Maximum atomic spin moments for crystals of space group Cmcm that contain oxygen

The maximum atomic spin moments given below for 10 crystals of space group Cmcm that contain oxygen were obtained from r2SCAN calculations performed with the unnamed code. All calculations used structures that had been relaxed beforehand with PBEsol. We note that the mean atomic mass follows from the composition and was not computed.

| crystal | max. spin moment of an atom (μB) | mean atomic mass (u) |
|---|---|---|
| SrCoTeO | 0.629 | 72.54 |
| SrMnTeO | 3.302 | 71.54 |
| CeGdCuO4 | 6.857 | 60.70 |
| LaGdCuO4 | 6.837 | 60.53 |
| SrNiO2 | 0.000 | 44.58 |
| CuSeO4 | 0.722 | 34.42 |
| FeSeO4 | 3.259 | 33.14 |
| MnSeO4 | 4.104 | 32.98 |
| Ti3O5 | 0.485 | 27.95 |
| FeSO4 | 3.401 | 25.32 |

The maximum atomic spin moment ranges from 0.000 μB for SrNiO2 to 6.857 μB for CeGdCuO4. For the crystals considered here, knowing the maximum atomic spin moment gives little indication of the mean atomic mass. SrMnTeO and FeSeO4 have almost the same maximum atomic spin moment (3.302 μB and 3.259 μB) but clearly different values of mean atomic mass (71.54 u and 33.14 u).